### Crystals that contain magnesium, calculated band gap, density and mean nearest-neighbour distance

The table lists band gap, density and mean nearest-neighbour distance for 17 crystals that contain magnesium, calculated with BLYP in SIESTA 5.4.2.

```
crystal,structure,band gap (eV),density (g/cm³),mean nearest-neighbour distance (Å)
Ca3LiMgB3N6,R-3m,2.1,2.50,1.7540
MgSiN2,R3m,1.3,2.90,1.8161
MgZnSi2N4,Pc,3.4,3.79,1.8525
MgSiN2,Pna2_1,4.0,2.98,1.8562
Mg3ZnN,Pm-3m,0.0,3.13,2.3398
CaMgCuS3,P-62m,0.0,2.77,2.4562
Ca2Mg2CdCuS6,P31m,0.0,2.94,2.5378
CaMgCdS3,P-62m,1.5,3.09,2.6372
Ca3MgO,Pm-3m,0.0,2.13,2.7090
MgZn,Pmma,0.0,4.15,2.8404
Sr3MgO,Pm-3m,0.0,3.28,2.8995
Li2Mg,Cmcm,0.0,1.02,2.9473
MgTi3,Cu3Au type,0.0,3.79,2.9627
LiMg,CsCl type,0.0,1.27,2.9844
Ba3MgO,Pm-3m,0.0,4.10,3.0738
Mg14AlSb,P-6m2,0.0,2.19,3.1311
YMg2,P6/mmm,0.0,2.83,3.1485
```

Where the band gap is larger, the mean nearest-neighbour distance is usually smaller. Compare CaMgCdS3 and Mg3ZnN: the band gap is larger for CaMgCdS3 (1.5 eV, against 0.0 eV), but the mean nearest-neighbour distance is larger (2.6372 Å, against 2.3398 Å). In the series Ca3MgO 2.7090 Å, Sr3MgO 2.8995 Å, Ba3MgO 3.0738 Å, one element moves down its group and the mean nearest-neighbour distance rises at each step.